The table below lists the density of states near the Fermi level and work function of 11 films with (100) faces. I calculated all values with optB88-vdW in SIESTA. I took crystal structures that had already been relaxed with PBEsol.

```
crystal,crystal structure,film,DOS within 0.2 eV of the Fermi level (states/eV per atom),work function (eV)
Ta3Ga2(100),P4/mbm,6.8 Å,0.8,4.171
Ti2Ni2SiGe(100),Pmn2_1,5.5 Å,1.2,4.413
LiIr3(100),Imm2,4.0 Å,1.3,4.160
Si2GeC(100),P-4m2,8.7 Å,0.2,4.503
VRuO4(100),Cmmm,9.8 Å,0.5,5.376
CoPd(100),Pmmn,4.0 Å,1.3,4.473
TiNiGe2(100),Pmn2_1,5.8 Å,0.8,4.462
Zr2Ga(100),I4/mcm,13.2 Å,0.9,2.870
Ni3Ru(100),Pmmn,8.2 Å,1.7,5.176
TiGe2(100),Fddd,5.0 Å,0.7,3.922
VIr3(100),I4/mmm,9.5 Å,1.1,4.598
```

Among these crystals, knowing the work function tells me little about the density of states near the Fermi level. Averaged over the 3 crystals that contain nickel, the density of states near the Fermi level is 1.2 states/eV per atom, against 0.8 states/eV per atom for the rest. Of all entries, Ni3Ru(100) has the highest density of states near the Fermi level, at 1.7 states/eV per atom, and Si2GeC(100) the lowest, at 0.2 states/eV per atom.